This table collects 19 crystals that contain platinum together with their shear modulus and density of states near the Fermi level. The values come from calculations with PBEsol, run in the unnamed plane-wave code.

| crystal | structure | shear modulus (GPa) | DOS within 0.2 eV of the Fermi level (states/eV per atom) |
|---|---|---|---|
| CoPt | R-3m | 127 | 1.0 |
| Pt3Ru2 | R-3m | 122 | 1.0 |
| NbPtIrRu | P4mm | 119 | 0.7 |
| AlPt3 | Cu3Au type | 108 | 0.7 |
| Al2Ni5Pt | I4/mmm | 97 | 0.9 |
| ZrPt8 | I4/mmm | 96 | 0.9 |
| Pt5Rh | P4/mmm | 85 | 1.8 |
| CoPtSi | half-Heusler | 79 | 0.5 |
| ThPt2 | cubic Laves | 77 | 0.8 |
| V7Pt | Im-3m | 72 | 0.9 |
| Ti3Co4Pt | R-3m | 67 | 0.7 |
| NbAl5Pt2 | I4/mmm | 67 | 0.4 |
| Cu2AgPt | I4/mmm | 54 | 0.3 |
| Ti2Al2Cu2PdPt | P-4m2 | 46 | 0.5 |
| Sc4GaPt3 | R-3m | 39 | 0.6 |
| PtPb | NiAs type | 35 | 0.5 |
| MnPtSb | half-Heusler | 32 | 0.3 |
| ThPt | Cmcm | 29 | 0.7 |
| AgPtBi2 | P-3m1 | 24 | 0.4 |

The shear modulus runs from 24 GPa for AgPtBi2 up to 127 GPa for CoPt. Crystals with a higher density of states near the Fermi level mostly have a higher shear modulus as well. The trend is not followed by ThPt and NbAl5Pt2. The density of states near the Fermi level of ThPt is higher (0.7 states/eV per atom, against 0.4 states/eV per atom for NbAl5Pt2), while the shear modulus of ThPt, at 29 GPa, is lower than the 67 GPa of NbAl5Pt2. Likewise, V7Pt has a higher density of states near the Fermi level than NbPtIrRu (0.9 states/eV per atom and 0.7 states/eV per atom), and still its shear modulus (72 GPa) is lower than that of NbPtIrRu (119 GPa).